Computed maximum shift of a host atom and outward shift of the neighbours of point defects in crystals that contain oxygen

Calculated with PBE+D3(BJ) in VASP, the maximum shift of a host atom and outward shift of the neighbours of 9 point defects in crystals that contain oxygen are collected in the table below.

| crystal | crystal structure | defect | max. shift of a host atom (Å) | mean outward shift of neighbours (Å) |
|---|---|---|---|---|
| Al2AsPO8 | P222 | As-on-Al antisite (site 2 of 2), cell of 24 atoms | 0.23 | 0.21 |
| Hg2SiO4 | Fddd | Hg vacancy, cell of 27 atoms | 0.25 | 0.15 |
| LiInO2 | P4/nmm | In-on-Li antisite, +1.5% biaxial strain in the (001) plane, cell of 32 atoms | 0.19 | 0.11 |
| Sb2Te2O | C2/m | O vacancy, cell of 29 atoms | 0.17 | 0.05 |
| SnO | P4/nmm | O vacancy, +0.5% biaxial strain in the (001) plane, cell of 31 atoms | 0.04 | -0.04 |
| CuSnO2 | P4mm | Cu-on-Sn antisite, cell of 32 atoms | 0.11 | -0.05 |
| PtIrO4 | P-3m1 | O vacancy (next to 3 Ir), cell of 23 atoms | 0.14 | -0.14 |
| Mg3H4O5 | P-3m1 | H vacancy (site 2 of 2), cell of 47 atoms | 0.43 | -0.20 |
| NaBH8O7 | P-1 | O vacancy (site 5 of 7), cell of 33 atoms | 1.09 | -1.04 |

No clear relation between maximum shift of a host atom and outward shift of the neighbours can be seen in this table. Outward shift of the neighbours ranges from -1.04 Å for the O vacancy in NaBH8O7 to 0.21 Å for the As-on-Al antisite in Al2AsPO8.